For 10 point defects in crystals that contain indium, gap between filled and empty levels and outward shift of the neighbours were computed with CP2K at the PBE+D3(BJ) level and are collected below.

```
crystal     crystal structure                                                                         defect  gap between filled and empty levels (eV)  mean outward shift of neighbours (Å)
Ga2In2As3P               Fmm2     Ga-on-In antisite, −1% biaxial strain in the (010) plane, cell of 32 atoms                                     0.017                                −0.136
AlIn3Sb3N                 R3m  Al-on-Sb antisite, +1.2% biaxial strain in the (0001) plane, cell of 32 atoms                                     0.000                                −0.132
GaIn2SbAs2               P3m1                                            As-on-Sb antisite, cell of 24 atoms                                     0.000                                −0.118
In2CdO4                spinel                                                    O vacancy, cell of 27 atoms                                     0.163                                −0.086
InSb              zinc blende                                            In-on-Sb antisite, cell of 32 atoms                                     0.000                                −0.049
InAgSe2                 P-4m2                                            Ag-on-In antisite, cell of 32 atoms                                     0.000                                −0.037
AlInSbP                  Pmm2                                             P-on-Al antisite, cell of 32 atoms                                     0.277                                 0.003
In2CdTe4                  I-4                                            In-on-Cd antisite, cell of 35 atoms                                     0.000                                 0.012
Cs2InAgCl6              Fm-3m                                                   Cs vacancy, cell of 29 atoms                                     0.000                                 0.067
AlInHgTe4                 I-4                                            Te-on-In antisite, cell of 35 atoms                                     0.059                                 0.205
```

Across the set, outward shift of the neighbours spans −0.136 Å (the Ga-on-In antisite in Ga2In2As3P) to 0.205 Å (the Te-on-In antisite in AlInHgTe4). Across these crystals, outward shift of the neighbours does not follow gap between filled and empty levels in any evident way.